# Computed maximum atomic spin moment and band gap across single layers

Calculations with LDA in CP2K provided the maximum atomic spin moment and band gap of 6 single layers, which are summarized in the table below. These calculations start from structures that had previously been relaxed with r2SCAN+rVV10.

| crystal | max. spin moment of an atom (μB) | band gap (eV) |
|---|---|---|
| MnGeTe3 | 4.24 | 0.0 |
| NiIClO8 | 1.53 | 1.1 |
| CrSBr | 3.21 | 0.3 |
| NiH2O2 | 1.58 | 1.1 |
| MnSb2F12 | 4.83 | 1.8 |
| CrCl3 | 3.12 | 1.6 |

For these crystals, knowing the maximum atomic spin moment says little about the band gap. The maximum atomic spin moment ranges from 1.53 μB for NiIClO8 to 4.83 μB for MnSb2F12.